The table lists the maximum shift of a host atom and maximum gap near the Fermi level of 14 point defects in crystals that contain arsenic. All values were calculated with PBEsol in GPAW.

```json
[
  {"crystal": "Ga3AlAs4", "crystal structure": "Pmm2", "defect": "Al-on-Ga antisite (site 2 of 2), cell of 32 atoms", "max. shift of a host atom (Å)": 0.005, "max. gap near the Fermi level (eV)": 0.80},
  {"crystal": "Al5GaAs6", "crystal structure": "Pmm2", "defect": "Ga-on-Al antisite (site 3 of 3), cell of 24 atoms", "max. shift of a host atom (Å)": 0.006, "max. gap near the Fermi level (eV)": 1.31},
  {"crystal": "AlGa6SbAs6", "crystal structure": "Cm", "defect": "Al-on-Ga antisite (site 1 of 6), cell of 28 atoms", "max. shift of a host atom (Å)": 0.007, "max. gap near the Fermi level (eV)": 0.40},
  {"crystal": "AlIn2As3", "crystal structure": "I-4m2", "defect": "As-on-Al antisite, cell of 30 atoms", "max. shift of a host atom (Å)": 0.115, "max. gap near the Fermi level (eV)": 0.46},
  {"crystal": "AlGa2As3", "crystal structure": "Imm2", "defect": "As-on-Ga antisite, cell of 30 atoms", "max. shift of a host atom (Å)": 0.136, "max. gap near the Fermi level (eV)": 0.42},
  {"crystal": "Al3AsP2", "crystal structure": "C222", "defect": "As-on-Al antisite (next to 2 As and 2 P), cell of 24 atoms", "max. shift of a host atom (Å)": 0.138, "max. gap near the Fermi level (eV)": 0.27},
  {"crystal": "B3SbAs2", "crystal structure": "P3m1", "defect": "Sb-on-As antisite (site 1 of 2), cell of 24 atoms", "max. shift of a host atom (Å)": 0.142, "max. gap near the Fermi level (eV)": 0.63},
  {"crystal": "Al5As4P", "crystal structure": "I-4", "defect": "As-on-Al antisite (next to 3 As and 1 P), cell of 30 atoms", "max. shift of a host atom (Å)": 0.147, "max. gap near the Fermi level (eV)": 0.73},
  {"crystal": "Al5InAs5P", "crystal structure": "Cm", "defect": "In interstitial, cell of 37 atoms", "max. shift of a host atom (Å)": 0.285, "max. gap near the Fermi level (eV)": 0.47},
  {"crystal": "BAs", "crystal structure": "zinc blende", "defect": "As-on-B antisite, cell of 54 atoms", "max. shift of a host atom (Å)": 0.311, "max. gap near the Fermi level (eV)": 0.37},
  {"crystal": "AlGa4As5", "crystal structure": "I-4", "defect": "Al vacancy, cell of 39 atoms", "max. shift of a host atom (Å)": 0.314, "max. gap near the Fermi level (eV)": 0.57},
  {"crystal": "Al2AsP", "crystal structure": "R3m", "defect": "As vacancy, +4.5% biaxial strain in the (0001) plane, cell of 27 atoms", "max. shift of a host atom (Å)": 0.472, "max. gap near the Fermi level (eV)": 1.16},
  {"crystal": "GaAs", "crystal structure": "I-4m2", "defect": "As interstitial, −3% biaxial strain in the (001) plane, cell of 33 atoms", "max. shift of a host atom (Å)": 0.908, "max. gap near the Fermi level (eV)": 0.62},
  {"crystal": "GaAlAs2", "crystal structure": "P3m1", "defect": "Al interstitial, −0.8% biaxial strain in the (0001) plane, cell of 37 atoms", "max. shift of a host atom (Å)": 2.521, "max. gap near the Fermi level (eV)": 0.82}
]
```

In this set, the maximum shift of a host atom did not follow the maximum gap near the Fermi level in any clear way.